The table lists the band gap and effective electron mass of 8 crystals of two elements, calculated with PBE+U in SIESTA. All structures had been relaxed beforehand with PBE. The mean atomic mass was obtained from the formula and is not an output of the runs.

\begin{tabular}{lrrr}
\hline
crystal & band gap (eV) & mean atomic mass (u) & electron mass (mₑ) \\
\hline
SiO2 (C222\_1) & 6.38 & 20 & 2.73 \\
TiO2 (C222\_1) & 3.65 & 27 & 1.17 \\
TiO2 (P4\_2/nmc) & 2.83 & 27 & 0.87 \\
HfO2 (P4\_2/nmc) & 4.65 & 70 & 0.86 \\
ZrO2 (P4\_2/nmc) & 3.95 & 41 & 0.80 \\
GeO2 (C222\_1) & 3.30 & 35 & 0.76 \\
SnO2 (C222\_1) & 2.19 & 50 & 0.76 \\
SnO2 (P4\_2/nmc) & 0.66 & 50 & 0.14 \\
\hline
\end{tabular}

The band gap and the effective electron mass tend to rise together: a larger band gap usually comes with a larger effective electron mass. HfO2 and TiO2 (C222_1) go against this tendency. HfO2 has the larger band gap (4.65 eV against 3.65 eV), yet its effective electron mass is smaller: 0.86 mₑ against 1.17 mₑ.